Calculated volume per atom, formation energy and density of crystals that contain molybdenum

Listed are 10 crystals that contain molybdenum with their volume per atom, formation energy and density, as calculated by SevenNet-0 in SevenNet. The mean atomic mass follows directly from the formula of each crystal and is not a calculated result.

```
crystal           volume per atom (Å³)  formation energy (eV/atom)  mean atomic mass (u)  density (g/cm³)
Cr2Mo4CN5 (P3m1)                 9.781                     -0.3810                    47             8.06
VMoB2 (I4_1md)                   9.796                     -0.7084                    42             7.14
VMoC2 (P-3m1)                    9.848                     -0.2823                    43             7.20
TiMoC2 (R-3m)                   10.296                     -0.5474                    42             6.77
CoNi2Mo (Pmmm)                  11.963                     -0.0500                    68             9.45
TiMo7 (Im-3m)                   15.904                     -0.1263                    90             9.39
WMo (Cmmm)                      16.118                     -0.0371                   140            14.41
W2Mo (CdI2 type)                16.136                     -0.0307                   155            15.90
W5Mo3 (P2)                      16.152                     -0.0183                   151            15.51
ZrMoP (P-62m)                   16.172                     -1.0337                    73             7.47
```

On the whole, the mean atomic mass is higher where the volume per atom is larger, although the tendency is not strict. One departure from this is found for TiMoC2 compared with Cr2Mo4CN5. The volume per atom is larger for TiMoC2 (10.296 Å³ against 9.781 Å³), but the mean atomic mass is lower (42 u against 47 u).

Among the 3 crystals that contain carbon, the volume per atom averages 9.975 Å³, against 14.606 Å³ among the others. Nearly equal values of the volume per atom are found for TiMo7 and W2Mo (15.904 Å³, 16.136 Å³), but the mean atomic mass is clearly different (90 u against 155 u).